# Maximum atomic spin moment and band gap on the k-point mesh of crystals that contain tin: calculated values

Listed below are 12 crystals that contain tin with their maximum atomic spin moment and band gap on the k-point mesh. These are calculated values, obtained with r2SCAN in VASP 6.6.1. Before these calculations, the structures were relaxed with PBE+U. Zero stands for any gap under 0.1 eV. The mean atomic mass is simply derived from the formula and is not a calculated result.

| crystal | max. spin moment of an atom (μB) | gap on the k-point mesh (eV) | mean atomic mass (u) |
|---|---|---|---|
| Li5Ni5Sn2O12 (C2) | 1.6 | 0.21 | 31.6 |
| Li3Ni4SnO8 (P-1) | 1.6 | 0.16 | 31.4 |
| TlNiSnO4 (P-3m1) | 1.7 | 0.96 | 63.7 |
| MnSn2O5 (Cmcm) | 4.5 | 0.00 | 46.5 |
| K2NiSn2O6 (C222_1) | 1.6 | 0.32 | 42.8 |
| KCo2SnF9 (C2/c) | 3.2 | 0.74 | 34.4 |
| Ni2Sn2O7 (Fd-3m) | 1.1 | 0.00 | 42.4 |
| Mn3SnO8 (P6_3mc) | 2.9 | 1.82 | 34.3 |
| VFeSnO6 (P4_2nm) | 4.1 | 0.80 | 35.7 |
| CrSnO2F2 (C2/c) | 2.8 | 0.00 | 40.1 |
| Mn4SiSnO8 (I-4m2) | 4.5 | 0.71 | 35.3 |
| Cr3SnO7 (P2_1/m) | 2.6 | 0.00 | 35.2 |

Averaged over the 3 crystals that contain manganese, the band gap on the k-point mesh is 0.84 eV. For the remaining crystals it is 0.35 eV. The maximum atomic spin moment does not follow the band gap on the k-point mesh in any clear way here.